Point defects in crystals that contain aluminium and their calculated substitution energy and distance to the site's neighbours

In the table below are the substitution energy and distance to the site's neighbours of 16 point defects in crystals that contain aluminium. These values were not taken from elsewhere but calculated by us with PET-OMAD-S in UPET.

```
crystal,crystal structure,defect,substitution energy (eV),mean distance to neighbours (Å)
AlIn5N6,P3m1,"Si-doped, cell of 36 atoms",-2.8,1.79
ScAlCO,R-3m,"N-doped, cell of 32 atoms",-2.4,1.97
AlGa2Sb2As,P3m1,"Te-doped, cell of 24 atoms",-0.4,2.72
Ti4AlAsC2,P-6m2,"Ga-doped, cell of 32 atoms",-0.3,2.97
Ba3Al3Ga2,P6_3/mmc,"In-doped, cell of 32 atoms",0.1,2.85
Al4PN3,P3m1,"Se-doped, cell of 32 atoms",0.1,2.36
AlGaSbAs,R3m,"Te-doped, cell of 28 atoms",0.2,2.74
Al2Cu,I4/mcm,"Zn-doped, cell of 24 atoms",0.3,2.91
AlGa2As2N,Imm2,"Te-doped, cell of 30 atoms",0.5,2.61
Al2SbAs,R3m,"Ge-doped, cell of 28 atoms",0.6,2.43
TiNb3Al2C2,P3m1,"Zn-doped, cell of 32 atoms",0.7,2.96
Al,fcc,"Sn-doped, cell of 27 atoms",0.7,2.92
Nb2AlC,P6_3/mmc,"Pb-doped, cell of 32 atoms",1.0,3.02
AlCuPt2,P4/mmm,"Ge-doped, cell of 32 atoms",1.5,2.70
AlPt,P2_13,"Cd-doped, cell of 32 atoms",1.8,2.73
AlGaO3,R32,"Ge-doped, cell of 40 atoms",4.7,1.93
```

Among these crystals, Pb-doped Nb2AlC has the largest distance to the site's neighbours, at 3.02 Å, while Si-doped AlIn5N6 has the smallest, at 1.79 Å. No consistent trend links the distance to the site's neighbours to the substitution energy across these crystals. The 3 crystals that contain nitrogen have a mean distance to the site's neighbours of 2.25 Å, against 2.68 Å for the remaining ones. Each defect is treated as neutral, and its energy is calculated for atoms exchanged with the pure elements.